# Point defects in crystals that contain germanium: maximum gap near the Fermi level, change in volume per atom and distance to the site's neighbours

Take 9 point defects in crystals that contain germanium. Their maximum gap near the Fermi level, change in volume per atom and distance to the site's neighbours, as listed below, were obtained from rVV10 calculations in the unnamed plane-wave code.

```
crystal     crystal structure                      defect  max. gap near the Fermi level (eV)  change in volume (%)  mean distance to neighbours (Å)
PdGeS3                   C2/m  Si-doped, cell of 30 atoms                                 1.0                 −0.64                            2.169
GeSe                     Pnma  Be-doped, cell of 32 atoms                                 0.9                 −0.30                            2.172
GeAs2Te4                 R-3m                      25% Bi                                 0.2                  3.79                            3.187
YGe2SbTe5                P3m1                      25% Pb                                 0.6                  1.04                            3.260
Sc2Ge2Te5               P-3m1  Sn-doped, cell of 36 atoms                                 0.8                  0.84                            3.157
ScGe2SbTe5               P3m1                      25% Li                                 0.3                 −1.48                            3.004
GeSb2Te4                  R3m  Na-doped, cell of 49 atoms                                 0.3                  0.07                            3.108
GeBi2Te4                 R-3m                    7.14% Hg                                 0.6                 −0.15                            3.383
Ge4Se3S                    Pm                    16.7% Cl                                 0.4                 −1.31                            2.942
```

GeAs2Te4 with 25% Bi has the largest change in volume per atom here, 3.79 %. ScGe2SbTe5 with 25% Li has the smallest, −1.48 %. Now compare the distance to the site's neighbours with the change in volume per atom. Crystals whose distance to the site's neighbours is larger mostly have a larger change in volume per atom too. This is a tendency, not a strict rule. ScGe2SbTe5 with 25% Li and Si-doped PdGeS3 break the pattern. The distance to the site's neighbours of ScGe2SbTe5 with 25% Li is larger: 3.004 Å against 2.169 Å. But its change in volume per atom is smaller: −1.48 % against −0.64 %. GeAs2Te4 with 25% Bi and Sn-doped Sc2Ge2Te5 almost match in distance to the site's neighbours: 3.187 Å against 3.157 Å. In change in volume per atom they differ clearly: 3.79 % against 0.84 %.